## Volume per atom and formation energy for a set of crystals of space group I-4 that contain oxygen

Below are the volume per atom and formation energy of 14 crystals of space group I-4 that contain oxygen. All values come from calculations with SevenNet-l3i5 in SevenNet 0.13.0.

```
crystal     volume per atom (Å³)  formation energy (eV/atom)
LiLaZrHfO6                13.568                       −3.16
ZrHf2TiO8                 11.188                       −3.33
BaSrTiSnO6                13.476                       −2.65
AlNO4                     11.485                       −1.03
TaNbAl2O8                  9.934                       −2.75
LiYZrHfO6                 13.164                       −3.11
BaSrHfSnO6                14.313                       −2.80
ZrTi2SnO8                 11.049                       −2.68
GaPO4                     15.615                       −2.13
LaScTa2O8                 12.800                       −3.14
NaCuRe2O8                 15.416                       −1.47
BaSrZrSnO6                14.562                       −2.73
ZrHfNbAlO8                10.895                       −3.05
ScPO4                     22.072                       −2.83
```

Sorting the crystals by formation energy leaves the volume per atom without any clear order, so the two appear unrelated in this set.

The calculations say nothing about whether all of these crystals can be made. Some of them have so far only been described on paper.